## The mean nearest-neighbour distance and density of crystals of three elements as calculated

Using SIESTA with PW91, the mean nearest-neighbour distance and density were calculated for 14 crystals of three elements, and the table below presents them side by side. The mean atomic mass requires no calculation of the crystal at all, since it follows from the formula.

| crystal | structure | mean nearest-neighbour distance (Å) | mean atomic mass (u) | density (g/cm³) |
|---|---|---|---|---|
| SiSn2Pb5 | R3m | 2.8779 | 162.7 | 6.9 |
| Cu6RhIr | P-6m2 | 2.5966 | 84.6 | 11.1 |
| PtIrSi2 | P2_1/m | 2.4308 | 110.9 | 12.2 |
| TaMoN2 | P-6 | 2.0727 | 76.2 | 11.2 |
| CaCO3 | R-3c | 1.5206 | 20.0 | 2.6 |
| HfAlW | P-6m2 | 2.7446 | 129.8 | 12.0 |
| Ta2SiGe | Pmm2 | 2.6957 | 115.7 | 11.5 |
| Cr2MoO9 | Cmmm | 1.8194 | 28.7 | 3.5 |
| TiNiSb | half-Heusler | 2.5830 | 76.1 | 7.1 |
| ZrCuPb | P6_3/mmc | 2.8236 | 120.7 | 10.0 |
| Li2CuO2 | Immm | 1.9685 | 21.9 | 3.6 |
| Si2Sn2Pb | R3m | 2.6680 | 100.2 | 5.3 |
| ZnCdTe2 | P-4m2 | 2.7202 | 108.2 | 5.6 |
| Cu2AgSn | P3m1 | 2.7046 | 88.4 | 8.9 |

If we order the crystals by mean nearest-neighbour distance, we see that those with a larger mean nearest-neighbour distance mostly also have a higher mean atomic mass, though not in every case. Compare Cu2AgSn with PtIrSi2: Cu2AgSn has the larger mean nearest-neighbour distance, 2.7046 Å against 2.4308 Å, while its mean atomic mass of 88.4 u is lower than the 110.9 u of PtIrSi2. The mean nearest-neighbour distance ranges from 1.5206 Å for CaCO3 up to 2.8779 Å for SiSn2Pb5, so these two crystals mark the smallest and the largest mean nearest-neighbour distance in the table.